Data set on crystals of four elements, with volume per atom and formation energy

The table lists volume per atom and formation energy for 15 crystals of four elements, all calculated with r2SCAN in the unnamed code.

| crystal | volume per atom (Å³) | formation energy (eV/atom) |
|---|---|---|
| RbPH2O4 (Fdd2) | 13.3 | −1.96 |
| NbWSiGe (Pmm2) | 15.9 | −0.08 |
| Sc6Al2CN (Fm-3m) | 17.6 | −0.99 |
| GeSnCO (P3m1) | 15.4 | 0.15 |
| ScGa2InSe6 (P-3m1) | 24.9 | −0.87 |
| Pd4Ir4Si5Ge3 (Pm) | 15.0 | −0.57 |
| La2GaInNi8 (P-6m2) | 15.4 | −0.29 |
| ZnInTlO4 (R3m) | 13.6 | −1.34 |
| Sr2ZrPdO6 (Fm-3m) | 13.0 | −2.62 |
| ZrHfTa2Si2 (Fmm2) | 17.2 | −0.70 |
| Ba2VSbO6 (Amm2) | 23.8 | −2.56 |
| FeCoRuGe (F-43m) | 12.5 | −0.20 |
| Sc6Al3GaN10 (Amm2) | 10.4 | −1.63 |
| Cd2SiGeN4 (I-4) | 12.4 | −0.41 |
| Zr2TiPdSi4 (Pm) | 16.2 | −0.66 |

The formation energy ranged from −2.62 eV/atom for Sr2ZrPdO6 to 0.15 eV/atom for GeSnCO. No clear relation between formation energy and volume per atom was found in this table. Of the crystals listed, 5 contain germanium. Their mean formation energy was −0.22 eV/atom, that of the others −1.36 eV/atom.